Summary of computed volumes per atom for crystals of three elements

We calculated the volumes per atom of 10 crystals of three elements with PET-MAD-S 1.6 as implemented in UPET 0.3.1, and the values are collected in the table. The mean atomic mass was not calculated but followed directly from the formula of each crystal.

| crystal | volume per atom (Å³) | mean atomic mass (u) |
|---|---|---|
| AlCoO3 (R-3) | 8.508 | 26.8 |
| Al2SiO5 (Pnma) | 10.396 | 20.3 |
| In3Si6N11 (P4bm) | 11.548 | 33.4 |
| HfTa3Si4 (Pm) | 15.416 | 104.2 |
| SiGe2C (P3m1) | 16.123 | 46.3 |
| Si4Ge7Sn (Cm) | 22.843 | 61.6 |
| Zn4TeSe3 (P-43m) | 24.129 | 78.3 |
| Cd2SeS (Cm) | 27.029 | 84.0 |
| MgCdTe2 (R-3m) | 27.428 | 98.0 |
| Cs2HfI6 (Fm-3m) | 44.696 | 134.0 |

Of the crystals in the table, Cs2HfI6 had the largest volume per atom (44.696 Å³) and AlCoO3 the smallest volume per atom (8.508 Å³). In most cases, a higher mean atomic mass was accompanied by a larger volume per atom. Compared with Zn4TeSe3, HfTa3Si4 had a higher mean atomic mass (104.2 u against 78.3 u) but a smaller volume per atom (15.416 Å³ against 24.129 Å³), contrary to the trend. Grouping the crystals showed that the 5 that contain silicon had an average volume per atom of 15.265 Å³, while the remaining ones had an average of 26.358 Å³.